**Nitrogen vacancies: maximum atomic spin moment and maximum gap near the Fermi level**

Listed below are 6 nitrogen vacancies together with their maximum atomic spin moment and maximum gap near the Fermi level. All values were calculated with PBEsol using GPAW.

| crystal | crystal structure | defect | max. spin moment of an atom (μB) | max. gap near the Fermi level (eV) |
|---|---|---|---|---|
| V3Al3N8 | Pm | N vacancy (site 8 of 8), cell of 27 atoms | 0.439 | 0.75 |
| HfSi5N8 | I-4 | N vacancy (next to 3 Si), cell of 27 atoms | 0.177 | 1.24 |
| Mg2GeSnN4 | Pc | N vacancy (site 2 of 4), cell of 31 atoms | 0.115 | 1.34 |
| Hf3Si3N8 | R3 | N vacancy (next to 1 Si), cell of 27 atoms | 0.192 | 1.58 |
| Si3Ge3N8 | P3 | N vacancy (site 3 of 8), cell of 27 atoms | 0.107 | 2.20 |
| AlBN2 | P3m1 | N vacancy (1-fold site), cell of 35 atoms | 0.103 | 2.66 |

When the crystals are compared by maximum atomic spin moment, those with the larger values are mostly found to have a smaller maximum gap near the Fermi level. This does not hold for every pair. The N vacancy in Hf3Si3N8 has a larger maximum atomic spin moment than the N vacancy in HfSi5N8 (0.192 μB against 0.177 μB), but a larger maximum gap near the Fermi level (1.58 eV against 1.24 eV). For the N vacancy in AlBN2, a maximum gap near the Fermi level of 2.66 eV is calculated, which is the largest in the table. The smallest maximum gap near the Fermi level is that of the N vacancy in V3Al3N8, 0.75 eV.